Table 1 gives calculated values of mean nearest-neighbour distance, formation energy and density of states near the Fermi level for 12 crystals that contain titanium. The calculations used PBE and were run in VASP. The mean atomic mass is included for reference. It is obtained from the formula rather than computed.

```
crystal     structure  mean nearest-neighbour distance (Å)  mean atomic mass (u)  formation energy (eV/atom)  DOS within 0.2 eV of the Fermi level (states/eV per atom)
HfTiSi2        Pmn2_1                                2.534                 70.63                     -0.7864                                                       0.28
Ba2TiSnSe6       Pmm2                                2.672                 91.51                     -1.1661                                                       0.30
Sr2TiMoO6        I4/m                                2.142                 41.51                     -2.7893                                                       0.34
ZrHf3TiN5        Imm2                                2.227                 74.46                     -1.7395                                                       0.35
TiMo3N4         P-3m1                                2.162                 48.97                     -0.7088                                                       0.44
ZrTi2PtSi4         Pm                                2.578                 61.80                     -0.6346                                                       0.45
TiCr2Si6         C222                                2.472                 35.60                     -0.3797                                                       0.58
Hf2TiMoSi4       Pmm2                                2.648                 76.64                     -0.3665                                                       0.65
TiAl2Ag         I-4m2                                2.778                 52.43                     -0.1635                                                       0.79
TiAgRu2         I-4m2                                2.750                 89.47                      0.0780                                                       1.12
TiCu             R-3m                                2.712                 55.71                      0.1077                                                       1.23
TiTa        CsCl type                                2.833                114.41                      0.1157                                                       2.07
```

Where the mean nearest-neighbour distance is larger, the formation energy is usually higher as well. Ba2TiSnSe6 runs against this tendency when compared with TiCr2Si6. Its mean nearest-neighbour distance is larger, with 2.672 Å as opposed to 2.472 Å. Its formation energy, however, is lower, with -1.1661 eV/atom as opposed to -0.3797 eV/atom. At 2.833 Å, the mean nearest-neighbour distance of TiTa is the largest in the set. At 2.142 Å, that of Sr2TiMoO6 is the smallest.